This page lists the formation energy, density and mean nearest-neighbour distance of 9 crystals of four elements. I calculated all values with PBE+D3(BJ) in VASP 6.6.1.

| crystal | structure | formation energy (eV/atom) | density (g/cm³) | mean nearest-neighbour distance (Å) |
|---|---|---|---|---|
| AlPd4RuI2 | I4/mmm | -0.3580 | 8.5 | 2.71 |
| Re2W2SeS7 | P3m1 | -0.6295 | 8.3 | 2.41 |
| W2Mo2Se7S | Pm | -0.6630 | 8.1 | 2.50 |
| TaW2MoS8 | Pmm2 | -1.0108 | 7.1 | 2.41 |
| Mo4Te2Se3S3 | Pm | -0.6792 | 6.8 | 2.49 |
| ZrTiPTe2 | R3m | -1.0508 | 6.4 | 2.64 |
| W2Sn2SeS7 | Pm | -0.3893 | 6.2 | 2.41 |
| Ca3TaPO7 | I4mm | -2.6335 | 4.6 | 2.01 |
| Zr2MoSnS8 | P3m1 | -1.0798 | 4.4 | 2.53 |

On the whole, formation energy rises with density in this table, with some exceptions. One exception is TaW2MoS8: its density is higher than that of W2Sn2SeS7 (7.1 g/cm³ against 6.2 g/cm³), yet its formation energy is lower (-1.0108 eV/atom against -0.3893 eV/atom).

The highest formation energy in the table belongs to AlPd4RuI2 (-0.3580 eV/atom), the lowest to Ca3TaPO7 (-2.6335 eV/atom). Averaged over the 4 crystals that contain selenium, the formation energy is -0.5902 eV/atom, against -1.2266 eV/atom for the rest.